## Computed surface energy, density of states near the Fermi level and work function for films with (110) faces

The table lists surface energy, density of states near the Fermi level and work function for 10 films with (110) faces. All values were calculated with PBEsol in SIESTA.

<table>
<tr><th>crystal</th><th>crystal structure</th><th>film</th><th>surface energy (J/m²)</th><th>DOS within 0.2 eV of the Fermi level (states/eV per atom)</th><th>work function (eV)</th></tr>
<tr><td>Ga2Cu(110)</td><td>antifluorite</td><td>10.2 Å</td><td>1.2</td><td>0.33</td><td>4.41</td></tr>
<tr><td>TiTaSi4(110)</td><td>C2/m</td><td>3.4 Å</td><td>2.3</td><td>0.78</td><td>3.69</td></tr>
<tr><td>Lu2MgGa(110)</td><td>Heusler</td><td>10.0 Å</td><td>1.2</td><td>0.63</td><td>3.48</td></tr>
<tr><td>ScAlAg2(110)</td><td>Heusler</td><td>4.6 Å</td><td>1.5</td><td>0.66</td><td>3.57</td></tr>
<tr><td>Hf2ZnRe(110)</td><td>Heusler</td><td>6.9 Å</td><td>2.4</td><td>0.69</td><td>3.98</td></tr>
<tr><td>HgPtSn(110)</td><td>half-Heusler</td><td>4.5 Å</td><td>1.0</td><td>0.69</td><td>4.20</td></tr>
<tr><td>Ti2ZnSi(110)</td><td>Pmmm</td><td>4.5 Å</td><td>2.0</td><td>1.21</td><td>4.35</td></tr>
<tr><td>TaAlNiRu(110)</td><td>P4mm</td><td>6.3 Å</td><td>2.3</td><td>0.83</td><td>4.38</td></tr>
<tr><td>AlNi(110)</td><td>CsCl type</td><td>12.2 Å</td><td>1.9</td><td>0.48</td><td>4.70</td></tr>
<tr><td>ScTaGa2As2(110)</td><td>F222</td><td>4.4 Å</td><td>1.0</td><td>0.44</td><td>4.13</td></tr>
</table>

The density of states near the Fermi level does not follow the work function in any clear way.